# Minimum optical phonon frequency and maximum zone-centre phonon frequency without LO shift for a set of crystals of three elements

Below are 13 crystals of three elements with their minimum optical phonon frequency and maximum zone-centre phonon frequency without LO shift. The values come from calculations with PET-OMAD-S, run in UPET. The mean atomic mass comes from the formula, not from the calculations.

```
crystal    structure  min. optical phonon at Γ (cm⁻¹)  mean atomic mass (u)  max. phonon at Γ, no LO shift (cm⁻¹)
MoSnO5            Pm                          -231.68                  42.1                                 857.3
Ta5WC6          Cmmm                           -66.17                  96.7                                 663.0
Au3AsS4        I-42m                           -30.69                  99.3                                 269.0
MgHg2Te3       I-4m2                            10.91                 134.7                                 248.6
Mg3Cu3As4      P-43m                            27.15                  56.3                                 275.1
Ba2HfSe4      I4/mmm                            31.66                 109.9                                 239.0
CaPb2Bi2       P-3m1                            33.53                 174.5                                 110.3
RbBC7           Amm2                            58.75                  20.0                                1475.3
Mg2TeS         P-4m2                            80.01                  52.1                                 301.5
CuPtSn2        P-3m1                           101.47                 124.0                                 228.9
Al5AsP4          I-4                           128.37                  33.4                                 427.2
ZrVN          P4/nmm                           157.84                  52.1                                 516.1
NbVMo2          P2/m                           174.75                  83.9                                 262.0
```

Crystals with a higher maximum zone-centre phonon frequency without LO shift mostly have a lower mean atomic mass. The tendency does not hold for Ta5WC6 and Mg2TeS. The maximum zone-centre phonon frequency without LO shift of Ta5WC6 is higher (663.0 cm⁻¹, against 301.5 cm⁻¹ for Mg2TeS). Its mean atomic mass is higher (96.7 u, against 52.1 u). The phonon table uses negative values for imaginary frequencies. Such a frequency shows that the structure would not stay in this form.